### Table of outward shift of the neighbours and maximum shift of a host atom for zirconium vacancies

The table gives calculated values for 19 zirconium vacancies. It shows the outward shift of the neighbours and maximum shift of a host atom. We used PET-OMat-S in UPET 0.3.1 for all of them.

| crystal | crystal structure | defect | mean outward shift of neighbours (Å) | max. shift of a host atom (Å) |
|---|---|---|---|---|
| ZrTiH2 | Pmmm | Zr vacancy, cell of 31 atoms | -0.15 | 0.284 |
| ZrHf2MoPb2 | Immm | Zr vacancy, cell of 35 atoms | -0.08 | 0.297 |
| ZrZnNi4 | F-43m | Zr vacancy, cell of 23 atoms | -0.07 | 0.321 |
| ZrTaCu | I4mm | Zr vacancy, cell of 26 atoms | -0.06 | 0.223 |
| ZrHfFe4 | P-6m2 | Zr vacancy, cell of 35 atoms | -0.05 | 0.348 |
| ZrSi | Cmcm | Zr vacancy, cell of 23 atoms | -0.04 | 0.069 |
| ZrSi2 | Fddd | Zr vacancy, cell of 35 atoms | -0.03 | 0.175 |
| Zr2TiPtSi4 | Pm | Zr vacancy (14-fold site), cell of 31 atoms | -0.03 | 0.404 |
| ScZrCu2 | P4/mmm | Zr vacancy, cell of 31 atoms | -0.01 | 0.180 |
| ZrTa2C3 | P-3m1 | Zr vacancy, cell of 23 atoms | 0.04 | 0.069 |
| ZrTiNbN3 | Imm2 | Zr vacancy, cell of 29 atoms | 0.04 | 0.225 |
| ZrHf3C2N2 | Pm | Zr vacancy, cell of 31 atoms | 0.08 | 0.099 |
| Zr2HfN3 | P2/m | Zr vacancy (site 2 of 3), cell of 23 atoms | 0.08 | 0.082 |
| ZrN | rock salt | Zr vacancy, cell of 53 atoms | 0.08 | 0.080 |
| ZrNCl | – | Zr vacancy, sheet, cell of 23 atoms | 0.10 | 0.133 |
| ZrHfN2 | P-6m2 | Zr vacancy, cell of 35 atoms | 0.10 | 0.110 |
| ZrSiO4 | I4_1/a | Zr vacancy, cell of 23 atoms | 0.14 | 0.246 |
| Ba2ZrO4 | I4/mmm | Zr vacancy, cell of 34 atoms | 0.17 | 0.328 |
| ZrHfSi2O8 | I-4 | Zr vacancy, cell of 59 atoms | 0.20 | 0.304 |

The outward shift of the neighbours does not tell us much about the maximum shift of a host atom in this table. There is no clear pattern.